**Defect formation energy and gap between filled and empty levels computed for point defects in crystals that contain cadmium**

For 15 point defects in crystals that contain cadmium we calculated the defect formation energy and gap between filled and empty levels with PBEsol, using Quantum ESPRESSO 7.5, and the results are collected in the table below.

| crystal | crystal structure | defect | defect formation energy (eV) | gap between filled and empty levels (eV) |
|---|---|---|---|---|
| Zn3CdSeS3 | P3m1 | O interstitial, cell of 33 atoms | -0.1 | 0.721 |
| Cd5HgS6 | P3m1 | Hg-on-Cd antisite (site 3 of 5), cell of 36 atoms | 0.9 | 0.487 |
| CdSnO3 | C2/m | Sn-on-Cd antisite, cell of 30 atoms | -0.2 | 0.524 |
| Cd2TeS | R3m | S vacancy (site 1 of 2), cell of 31 atoms | 2.7 | 0.243 |
| Cd2TeSe | R3m | Se-on-Te antisite, cell of 28 atoms | -0.4 | 0.165 |
| Zn3Cd2S5 | R3m | Zn interstitial, cell of 31 atoms | 2.4 | 0.287 |
| MgZnCd2O4 | P3m1 | O vacancy (next to 4 Cd), cell of 31 atoms | 1.9 | 1.216 |
| CdS | wurtzite | F interstitial, cell of 37 atoms | -1.2 | 0.000 |
| Cd3Hg3Se4S2 | P3m1 | Hg vacancy (site 2 of 3), cell of 35 atoms | 2.1 | 0.000 |
| Mg4ZnCdO6 | Cm | Mg vacancy (site 1 of 4), cell of 35 atoms | 8.4 | 0.000 |
| Zn4CdO5 | R3m | O vacancy (site 4 of 5), cell of 29 atoms | 3.9 | 0.624 |
| CdZnS2 | P3m1 | Cd-on-Zn antisite (site 2 of 2), cell of 32 atoms | 0.3 | 1.261 |
| Cd2AsI | R3m | As-on-I antisite, cell of 28 atoms | 1.4 | 0.000 |
| CdHg3Se4 | P-42m | Cd vacancy, −0.5% biaxial strain in the (001) plane, cell of 31 atoms | 2.6 | 0.000 |
| MgZn4CdO6 | P2/m | Cd-on-Zn antisite (site 2 of 2), cell of 24 atoms | 1.3 | 0.465 |

Of all the crystals listed, the Mg vacancy in Mg4ZnCdO6 has the highest defect formation energy (8.4 eV) and the F interstitial in CdS the lowest (-1.2 eV). Within this table, the defect formation energy and the gap between filled and empty levels show no clear relation to each other. Defect energies are given for neutral defects, with the pure elements as the source and sink of atoms.